GPAW was used with PBE to calculate the Fermi velocity, density and volume per atom of 11 crystals that contain cadmium. The table gives the results.

| crystal | structure | mean Fermi velocity (×10⁵ m/s) | density (g/cm³) | volume per atom (Å³) |
|---|---|---|---|---|
| MnCdO2 | R-3m | 2.4 | 6.700 | 12.35 |
| CdNi2Ru | Heusler | 1.7 | 9.897 | 13.88 |
| Cd2CuAg | P4/mmm | 11.9 | 9.251 | 17.78 |
| CdPdPtSb | P3m1 | 8.0 | 10.755 | 20.68 |
| AlCd2 | I4/mmm | 12.4 | 6.666 | 20.91 |
| TaCdSe2 | P-6m2 | 4.1 | 7.824 | 23.95 |
| CdGeBiN | P3m1 | 3.4 | 7.036 | 24.07 |
| YCd2 | P6/mmm | 5.3 | 7.072 | 24.56 |
| MnCdTe2 | P-3m1 | 3.7 | 6.600 | 26.58 |
| CdPbAs2 | P-4m2 | 4.1 | 6.303 | 30.92 |
| CrCdTe2 | R3m | 3.3 | 5.286 | 32.96 |

Crystals with a larger volume per atom mostly have a lower density. CdPdPtSb is an exception. Its volume per atom is larger than that of MnCdO2, 20.68 Å³ against 12.35 Å³. Yet its density is higher, 10.755 g/cm³ against 6.700 g/cm³. Density is mean atomic mass divided by volume per atom. CdPdPtSb has the larger volume per atom. Its mean atomic mass is also higher, 134 u against 50 u for MnCdO2. The mass difference is large enough to make CdPdPtSb the denser crystal. In volume per atom, CrCdTe2 leads the table with 32.96 Å³. MnCdO2 comes last with 12.35 Å³. The volume per atom is almost equal for CdPdPtSb (20.68 Å³) and AlCd2 (20.91 Å³). The density is not: 10.755 g/cm³ for CdPdPtSb, 6.666 g/cm³ for AlCd2.